The electron affinity, ionisation energy and effective electron mass of 6 sheets that contain indium were computed with LDA. CP2K was used for all runs, and the table shows the results.

```
crystal,form,electron affinity (eV),ionisation energy (eV),electron mass (mₑ)
InI3,single layer,4.71,6.4,0.9
InCl3,single layer,4.39,8.2,0.7
InBiTe2Se,single layer,5.18,5.4,0.2
InS,3 layers,4.95,6.1,0.2
In2TeSe,2 layers,4.50,5.3,0.1
InSe,3 layers,4.80,5.5,0.1
```

Crystals with a larger effective electron mass mostly have a higher ionisation energy as well. An exception to the trend: InI3 has a larger effective electron mass than InCl3 (0.9 mₑ against 0.7 mₑ), but a lower ionisation energy (6.4 eV against 8.2 eV). The mean ionisation energy is 5.4 eV for the 3 crystals that contain selenium, and 6.9 eV for the others.